Calculated surface energy, net spin moment per atom and band gap for films with (11-20) faces

The surface energy, net spin moment per atom and band gap of 6 films with (11-20) faces were computed in the unnamed plane-wave code at the PBE level and are listed here.

```
crystal        crystal structure   film  surface energy (J/m²)  net moment per atom (μB)  band gap (eV)
Ni2Pd(11-20)               P-3m1  6.6 Å                    1.8                      0.59          0.000
EuGdO2(11-20)                R3m  7.7 Å                    0.5                      3.50          0.220
CoPt(11-20)                 R-3m  4.1 Å                    2.0                      1.26          0.000
LaErO3(11-20)               P3m1  3.8 Å                    0.8                      0.60          0.892
CoRh(11-20)              WC type  5.3 Å                    2.3                      1.50          0.000
CoCu(11-20)              WC type  6.2 Å                    1.9                      0.89          0.000
```

As the band gap increases, the surface energy mostly decreases. The tendency fails for LaErO3(11-20) and EuGdO2(11-20). Although LaErO3(11-20) has the larger band gap, 0.892 eV against 0.220 eV, its surface energy of 0.8 J/m² is higher than the 0.5 J/m² of EuGdO2(11-20).